VASP 6.6.1 calculations at the r2SCAN+D3(BJ) level were carried out for 14 point defects in crystals that contain selenium, and the resulting change in volume per atom and maximum gap near the Fermi level are tabulated below.

| crystal | crystal structure | defect | change in volume (%) | max. gap near the Fermi level (eV) |
|---|---|---|---|---|
| WMoSe2S2 | P3m1 | Br-doped, cell of 36 atoms | 0.8 | 0.45 |
| W4Se5S3 | Pm | 12.5% Ta | 0.5 | 0.83 |
| WSeS | Pm | 12.5% Cl | 0.5 | 0.63 |
| Al4Se3S | P3m1 | Cd-doped, cell of 32 atoms | 0.4 | 1.09 |
| CdPSe3 | R-3 | 12.5% S | 0.2 | 0.54 |
| Ga3InSe3S | P3m1 | Si-doped, cell of 32 atoms | 0.0 | 0.68 |
| Sn2Se3S | Pc | 12.5% Sb | 0.0 | 0.44 |
| ZrSe2 | CdI2 type | Lu-doped, cell of 27 atoms | -0.2 | 0.63 |
| ZrSnSe2S2 | P3m1 | 12.5% Cl | -0.4 | 0.88 |
| MoSe2 | R3m | As-doped, cell of 36 atoms | -1.1 | 0.84 |
| Bi4As2Se3 | P-3m1 | Ge-doped, cell of 36 atoms | -1.1 | 0.45 |
| SbSeI | Pnma | 25% Te | -1.3 | 1.23 |
| HfSe2 | CdI2 type | 11.1% Ga | -1.7 | 0.46 |
| Se | P3_221 | As-doped, cell of 27 atoms | -2.0 | 0.52 |

Of all entries, the maximum gap near the Fermi level is largest for SbSeI with 25% Te (1.23 eV) and smallest for Sn2Se3S with 12.5% Sb (0.44 eV). The values in the table give no indication of a clear link between the maximum gap near the Fermi level and the change in volume per atom. Although W4Se5S3 with 12.5% Ta and As-doped MoSe2 have almost equal maximum gaps near the Fermi level, 0.83 eV and 0.84 eV, their changes in volume per atom are clearly different, at 0.5 % and -1.1 %.